For 8 crystals of space group P2/m that contain selenium, the longitudinal speed of sound, lattice parameter a, bulk modulus and transverse speed of sound were computed at the PBEsol level in the unnamed plane-wave code and are listed here.

| crystal | longitudinal speed of sound (km/s) | a (Å) | bulk modulus (GPa) | transverse speed of sound (km/s) |
|---|---|---|---|---|
| Ge4Te2SeS | 4.563 | 6.9310 | 62 | 2.799 |
| Zn4Te2SeS | 4.241 | 6.5472 | 75 | 2.227 |
| Li2YSbSe4 | 3.983 | 6.7899 | 44 | 2.305 |
| Sn4Te2SeS | 3.864 | 7.3991 | 52 | 2.222 |
| Cd4Te2SeS | 3.759 | 7.0217 | 65 | 1.931 |
| Li2YSbTe2Se2 | 3.616 | 7.0812 | 38 | 2.095 |
| Pb2SeS | 3.496 | 7.3495 | 57 | 1.972 |
| Pb4Te2SeS | 3.275 | 7.6127 | 50 | 1.865 |

The largest lattice parameter a in the table was found for Pb4Te2SeS, at 7.6127 Å. The smallest lattice parameter a was that of Zn4Te2SeS, at 6.5472 Å. Crystals with a higher longitudinal speed of sound mostly had a smaller lattice parameter a, though not in every case. The trend did not hold for Sn4Te2SeS and Li2YSbTe2Se2: Sn4Te2SeS had the higher longitudinal speed of sound (3.864 km/s, against 3.616 km/s for Li2YSbTe2Se2), but its lattice parameter a, 7.3991 Å, was larger than that of Li2YSbTe2Se2, 7.0812 Å.